## Crystals of three elements: Young's modulus and formation energy

This table gives calculated Young's modulus and formation energy for 10 crystals of three elements. The method is rev-vdW-DF2, and the calculations were done in VASP 6.6.1. The mean atomic mass is given for reference. It is derived from the formula, not computed.

```
crystal   structure  mean atomic mass (u)  Young's modulus (GPa)  formation energy (eV/atom)
ZrMo2O8       P-3m1                 37.37                   22.9                       -2.53
Mg3ZnI8       P-3m1                 96.12                   25.7                       -1.23
Al3InSe4         Cm                 63.96                   42.6                       -0.67
Ge3SnO6          R3                 43.26                   58.8                       -1.56
HfNb2Te6      P-31m                125.54                   61.7                       -0.54
MoTeSe       P6_3mc                100.84                   81.2                       -0.45
W3Se5S           Cm                108.71                   87.4                       -0.62
WSeS             Cm                 98.29                   90.5                       -0.76
MoTeS        P6_3mc                 85.20                   92.3                       -0.60
AlAuS2       P4/mmm                 72.02                  104.8                       -0.41
```

Crystals with a higher Young's modulus tend to have a higher formation energy as well. Not every crystal fits. WSeS has the higher Young's modulus (90.5 GPa, against 61.7 GPa for HfNb2Te6) but the lower formation energy (-0.76 eV/atom, against -0.54 eV/atom).

MoTeS and MoTeSe form a further exception. For MoTeS the Young's modulus is 92.3 GPa and for MoTeSe it is 81.2 GPa, so MoTeS has the higher Young's modulus. Even so, the formation energy of MoTeS, -0.60 eV/atom, is lower than that of MoTeSe, -0.45 eV/atom. AlAuS2 has the highest Young's modulus in the table, 104.8 GPa. The lowest Young's modulus belongs to ZrMo2O8, at 22.9 GPa.